Calculated volume per atom and formation energy of crystals of space group Im-3m

The table lists the volume per atom and formation energy of 11 crystals of space group Im-3m, calculated with PBE in VASP. The column of mean atomic mass is obtained directly from the composition.

<table>
<tr><th>crystal</th><th>volume per atom (Å³)</th><th>mean atomic mass (u)</th><th>formation energy (eV/atom)</th></tr>
<tr><td>RbNa3Mg4F12</td><td>12.7</td><td>24.0</td><td>-3.213</td></tr>
<tr><td>Al3Co3Si4</td><td>13.3</td><td>37.0</td><td>-0.455</td></tr>
<tr><td>Ti4Fe6CoGe6</td><td>13.4</td><td>60.1</td><td>-0.406</td></tr>
<tr><td>Zn4Cr3Cu</td><td>14.1</td><td>60.1</td><td>0.176</td></tr>
<tr><td>Al12CuPt3</td><td>15.2</td><td>60.8</td><td>-0.360</td></tr>
<tr><td>SrMn4Ga12</td><td>23.4</td><td>67.3</td><td>0.022</td></tr>
<tr><td>Zr3Ga2Co6</td><td>14.3</td><td>69.7</td><td>-0.441</td></tr>
<tr><td>Y4VGa12</td><td>19.1</td><td>73.1</td><td>-0.520</td></tr>
<tr><td>Lu4Ni7Ge6</td><td>15.5</td><td>91.0</td><td>-0.666</td></tr>
<tr><td>Tb4Ga6NiGe6</td><td>19.2</td><td>91.1</td><td>-0.470</td></tr>
<tr><td>Dy4Ni6RhSn6</td><td>18.9</td><td>106.9</td><td>-0.543</td></tr>
</table>

SrMn4Ga12 has the largest volume per atom in the table, 23.4 Å³. The smallest is that of RbNa3Mg4F12, 12.7 Å³. Crystals with a higher mean atomic mass tend to have a larger volume per atom. An exception is Lu4Ni7Ge6: its mean atomic mass is higher than that of SrMn4Ga12 (91.0 u against 67.3 u), yet its volume per atom is smaller (15.5 Å³ against 23.4 Å³). For the 4 members that contain gallium, the mean volume per atom is 19.0 Å³. For all other members it is 14.7 Å³. As a rule, PBE slightly overestimates volumes and so slightly underestimates densities. These results do not establish that every crystal listed can be made. Some of the crystals exist only on paper.